### Formation energy and volume per atom calculated for crystals of space group I4/mmm

The table lists the formation energy and volume per atom of 10 crystals of space group I4/mmm, as calculated with PET-OMAD-S in UPET 0.3.1.

```
crystal   formation energy (eV/atom)  volume per atom (Å³)
Be2Pd3                        -0.587                  11.7
MgC2                           0.477                  12.0
Pt3W                          -0.264                  15.0
HfPd2Si2                      -0.796                  15.3
Sr2Cu6P5                      -0.505                  15.3
K2PdH4                        -0.312                  18.0
In4Ag3                         0.009                  21.3
SrAg2Sn2                      -0.389                  24.8
In5Te3S2                      -0.329                  26.3
Ta2S5                         -0.495                  33.3
```

- Within this set of crystals, the formation energy shows no evident dependence on the volume per atom.
- The largest volume per atom in the table is found for Ta2S5 (33.3 Å³), the smallest for Be2Pd3 (11.7 Å³).
- The mean volume per atom amounts to 15.0 Å³ among the 3 crystals that contain palladium and to 21.1 Å³ among the rest.